Listed below are 8 films with (11-20) faces with their work function and density of states near the Fermi level, each worked out in SIESTA with LDA. For the geometry, we relied on structures that had already been relaxed with PBE.

| crystal | crystal structure | film | work function (eV) | DOS within 0.2 eV of the Fermi level (states/eV per atom) |
|---|---|---|---|---|
| Ti2NCl(11-20) | P-6m2 | 9.0 Å | 3.4 | 0.7 |
| ZrHf3N4(11-20) | R-3m | 4.8 Å | 3.4 | 0.7 |
| TiMoN2(11-20) | P-6m2 | 8.6 Å | 4.0 | 0.5 |
| TaNbC(11-20) | P3m1 | 6.3 Å | 3.3 | 0.9 |
| Ni2Pd(11-20) | – | 8 Å, Pd at the surface | 5.1 | 2.0 |
| CoPd(11-20) | R-3m | 5.4 Å | 4.8 | 1.4 |
| Zr3NbC4(11-20) | R-3m | 4.9 Å | 3.6 | 0.5 |
| PtTeSe(11-20) | P3m1 | 7.8 Å | 5.2 | 0.7 |

Of all the crystals in the table, PtTeSe(11-20) has the largest work function at 5.2 eV, while TaNbC(11-20) has the smallest work function at 3.3 eV. In this table, the density of states near the Fermi level and the work function show no clear relation to each other. The 3 crystals that contain nitrogen have a mean work function of 3.6 eV. The others average 4.4 eV.